I ran PBEsol calculations in Quantum ESPRESSO 7.5 for 17 crystals that contain phosphorus. The table gives their formation energy and density of states near the Fermi level. The mean atomic mass is simply taken from the composition.

```
crystal	mean atomic mass (u)	formation energy (eV/atom)	DOS within 0.2 eV of the Fermi level (states/eV per atom)
AlB4P2N3 (Cm)	17	-0.54	0.1
Al2Ga2PN3 (Cm)	33	-0.69	0.0
Ga5P3N2 (Imm2)	47	-0.32	0.0
AlSbPN (R3m)	48	-0.27	0.2
Li3Ag3AsP (P3m1)	56	-0.32	0.0
Li2InPTe (P4/mmm)	57	-0.48	0.3
V3WP4 (P-3m1)	58	-0.81	0.4
Al2Sb2AsP3 (P3m1)	58	-0.02	0.4
YP (rock salt)	60	-1.69	0.1
Ti2SnP (P6_3/mmc)	61	-0.88	0.8
MoP (I4_1md)	63	-0.72	0.6
Al2In2As3P (R3m)	67	-0.31	0.5
TaNb2P3 (P-3m1)	77	-0.63	0.7
La5PN4 (C2/m)	78	-1.35	0.1
SrTaP2I (Ima2)	91	-0.76	0.3
WP (wurtzite)	107	0.07	0.7
BiP (zinc blende)	120	0.41	0.5
```

Formation energy and density of states near the Fermi level don't seem to be related here in any clear way. The highest formation energy belongs to BiP, with 0.41 eV/atom. The lowest belongs to YP, with -1.69 eV/atom. One limit applies to the whole list. The calculations do not show whether the crystals can be made, and some are only on paper.